Below are calculated change in volume per atom and distance to the site's neighbours for 7 lanthanum-doped crystals that contain boron. The calculations used r2SCAN and ran in VASP.

```
crystal  crystal structure                      defect  change in volume (%)  mean distance to neighbours (Å)
BaB6                 Pm-3m  La-doped, cell of 28 atoms                 -2.38                             3.11
SrB6                 Pm-3m  La-doped, cell of 56 atoms                 -0.49                             3.07
ThB6                 Pm-3m  La-doped, cell of 28 atoms                  0.69                             3.03
YB6                  Pm-3m  La-doped, cell of 28 atoms                  1.19                             3.02
ThWB4                 Cmmm  La-doped, cell of 24 atoms                  0.37                             2.93
YB2                 P6/mmm  La-doped, cell of 24 atoms                  2.31                             2.80
YB2C2               P4/mbm  La-doped, cell of 40 atoms                  1.86                             2.78
```

In most cases, the crystal with the larger distance to the site's neighbours has the smaller change in volume per atom. The tendency does not hold for La-doped ThB6 and La-doped ThWB4. With 3.03 Å against 2.93 Å, La-doped ThB6 has the larger distance to the site's neighbours, but with 0.69 % against 0.37 %, its change in volume per atom is larger. The 3 crystals that contain yttrium have a mean change in volume per atom of 1.79 %. The others average -0.45 %.